## Surface energy and electron affinity of films with (10-10) faces

The table below lists the surface energy and electron affinity of 10 films with (10-10) faces, as calculated with PBE in GPAW.

| crystal | crystal structure | film | surface energy (J/m²) | electron affinity (eV) |
|---|---|---|---|---|
| HfTa2O6(10-10) | P-3m1 | 6.3 Å | 0.6 | 4.7 |
| Cd6Te5Se(10-10) | P31m | 20.8 Å | 0.2 | 4.4 |
| MgZnO2(10-10) | R-3m | 3.5 Å | 1.4 | 4.1 |
| ZnSe(10-10) | wurtzite | 10.5 Å | 0.3 | 4.0 |
| ZnS(10-10) | wurtzite | 13.3 Å | 0.4 | 3.8 |
| ScAl3O6(10-10) | P-3m1 | 8.2 Å | 1.1 | 3.1 |
| CsInI2(10-10) | P-3m1 | 4.5 Å | 0.1 | 2.8 |
| K2TiF6(10-10) | P-3m1 | 10.1 Å | 0.2 | 2.6 |
| CaMgS2(10-10) | R-3m | 5.6 Å | 0.8 | 2.6 |
| Ca2PbF6(10-10) | P-3m1 | 7.0 Å | 0.5 | 2.3 |

MgZnO2(10-10) shows the highest surface energy in the table (1.4 J/m²), while the lowest belongs to CsInI2(10-10) (0.1 J/m²). Sorting the crystals by surface energy gives no recognizable order in the electron affinity. The 3 crystals that contain oxygen have a mean surface energy of 1.0 J/m², while the others have one of 0.4 J/m².